A look at the change in volume per atom and substitution energy of point defects in crystals that contain gallium

The table below lists the change in volume per atom and substitution energy of 9 point defects in crystals that contain gallium. I calculated all values with r2SCAN in the unnamed code.

<table>
<tr><th>crystal</th><th>crystal structure</th><th>defect</th><th>change in volume (%)</th><th>substitution energy (eV)</th></tr>
<tr><td>MgScGaSnN4</td><td>Pm</td><td>Si-doped, cell of 32 atoms</td><td>4.47</td><td>3.9</td></tr>
<tr><td>GaCuHg2Se4</td><td>I-4</td><td>Sn-doped, cell of 40 atoms</td><td>1.92</td><td>1.4</td></tr>
<tr><td>AlGa3P4</td><td>P-43m</td><td>Sn-doped, cell of 32 atoms</td><td>1.31</td><td>2.2</td></tr>
<tr><td>Ga2Ag2TeS3</td><td>C2</td><td>Ge-doped, cell of 32 atoms</td><td>1.08</td><td>2.0</td></tr>
<tr><td>GaAlN2</td><td>Cm</td><td>Zn-doped, cell of 36 atoms</td><td>0.30</td><td>2.8</td></tr>
<tr><td>GaN</td><td>wurtzite</td><td>Fe-doped, cell of 48 atoms</td><td>0.17</td><td>1.6</td></tr>
<tr><td>Th2GaH4</td><td>I4/mcm</td><td>Si-doped, cell of 42 atoms</td><td>−0.47</td><td>−0.1</td></tr>
<tr><td>Ti3Ga</td><td>P6_3/mmc</td><td>W-doped, cell of 24 atoms</td><td>−0.53</td><td>0.5</td></tr>
<tr><td>GaIn4Sb3As2</td><td>Cm</td><td>Zn-doped, cell of 30 atoms</td><td>−2.22</td><td>0.4</td></tr>
</table>

Crystals with a larger change in volume per atom mostly turn out to have a higher substitution energy as well. The tendency does not hold for Sn-doped GaCuHg2Se4 compared with Zn-doped GaAlN2. Although the change in volume per atom of Sn-doped GaCuHg2Se4 is larger (1.92 % against 0.30 %), its substitution energy, 1.4 eV, is lower than the 2.8 eV of Zn-doped GaAlN2. Si-doped MgScGaSnN4 has the largest change in volume per atom here (4.47 %), while Zn-doped GaIn4Sb3As2 sits at the other end with −2.22 %.

All defects here are neutral, and I give their energies for atoms exchanged with the pure elements.